## Computed density of states near the Fermi level, substitution energy and distance to the site's neighbours for a set of point defects in crystals that contain tin

Every value in the table below is a calculated one: the unnamed code was used with r2SCAN to obtain the density of states near the Fermi level, substitution energy and distance to the site's neighbours of 10 point defects in crystals that contain tin.

```
crystal     crystal structure                      defect  DOS within 0.4 eV of the Fermi level (states/eV per atom)  substitution energy (eV)  mean distance to neighbours (Å)
Ge3Sn                    Fmm2  Ga-doped, cell of 32 atoms                                                      0.112                    -0.072                            2.480
SiGe4Sn5                  R3m  Sb-doped, cell of 30 atoms                                                      0.134                     0.330                            2.828
Si5Ge5SnC                  Pm  Al-doped, cell of 24 atoms                                                      0.104                    -1.171                            2.399
Au5Sn                     R32  Ta-doped, cell of 24 atoms                                                      0.334                     0.536                            2.923
SnC                      P3m1   N-doped, cell of 24 atoms                                                      0.115                     0.058                            1.545
Si2Ge5Sn                 P3m1   P-doped, cell of 32 atoms                                                      0.119                     0.138                            2.426
PtSn2                fluorite  Ni-doped, cell of 24 atoms                                                      0.337                     1.015                            2.731
Si3Ge2SnC2               P3m1   N-doped, cell of 32 atoms                                                      0.093                    -1.444                            1.669
Ba5Ga5Sn                P-6m2  Sr-doped, cell of 33 atoms                                                      0.363                     0.120                            3.546
SiSn                       Cm  As-doped, cell of 32 atoms                                                      0.193                    -0.003                            2.544
```

A higher density of states near the Fermi level and a higher substitution energy tend to go together in these crystals, even if not every crystal fits the pattern. Look at Sr-doped Ba5Ga5Sn and Sb-doped SiGe4Sn5 to see that the rule is not strict: Sr-doped Ba5Ga5Sn has a higher density of states near the Fermi level (0.363 states/eV per atom against 0.134 states/eV per atom), but a lower substitution energy (0.120 eV against 0.330 eV). The substitution energy is highest for Ni-doped PtSn2 (1.015 eV) and lowest for N-doped Si3Ge2SnC2 (-1.444 eV). If we separate out the 3 crystals that contain carbon, their substitution energy averages -0.852 eV, against 0.295 eV for the others. Each defect here is neutral, and its energy is counted for atoms exchanged with the pure elements.